**Comparing crystals of three elements by extinction coefficient at 589 nm, volume per atom, reflectance at 589 nm and band gap**

This page gives calculated extinction coefficient at 589 nm, volume per atom, reflectance at 589 nm and band gap for 18 crystals of three elements. The calculations were done in VASP 6.6.1 at the r2SCAN level.

| crystal | structure | extinction coefficient at 589 nm | volume per atom (Å³) | reflectance at 589 nm (%) | band gap (eV) |
|---|---|---|---|---|---|
| CaHF | half-Heusler | 0.000 | 13.4 | 6.4 | 5.15 |
| CaHF | P-43m | 0.000 | 13.4 | 6.9 | 4.16 |
| ZnCuO2 | P3m1 | 0.634 | 11.6 | 9.3 | 0.00 |
| SrSiO3 | cubic perovskite | 0.000 | 9.8 | 10.0 | 3.67 |
| VTlF8 | Amm2 | 0.000 | 13.3 | 10.4 | 2.05 |
| Si5SnN8 | Pm | 0.000 | 11.3 | 12.6 | 3.56 |
| ZnSiN2 | Pna2_1 | 0.000 | 10.3 | 14.2 | 3.90 |
| PrGaO3 | cubic perovskite | 0.078 | 11.4 | 14.5 | 0.00 |
| Zr3HfO8 | I-42m | 0.000 | 11.2 | 15.2 | 4.69 |
| Ti3Bi4O12 | I4/mmm | 0.000 | 12.6 | 22.5 | 2.00 |
| Si3Sn3P8 | Pm | 1.005 | 23.6 | 39.4 | 0.00 |
| Hf3NbAl12 | Im-3m | 2.744 | 16.4 | 49.6 | 0.00 |
| CdWSe4 | Pnc2 | 2.872 | 23.6 | 51.8 | 0.00 |
| Y3AlN | Pm-3m | 3.305 | 21.7 | 55.1 | 0.00 |
| Ta2Ni5Pd5 | Pmmm | 3.816 | 13.5 | 59.6 | 0.00 |
| Zr3VN4 | Pm-3m | 2.506 | 11.6 | 60.3 | 0.00 |
| Cu4TeSe5 | I4/m | 3.666 | 18.6 | 60.6 | 0.00 |
| ZrV3N4 | Pm-3m | 2.426 | 9.7 | 61.0 | 0.00 |

There is a rough trend that the band gap is smaller where the extinction coefficient at 589 nm is higher. The mean extinction coefficient at 589 nm is 0.142 for the 5 crystals that contain oxygen and 1.718 for all other crystals in the table.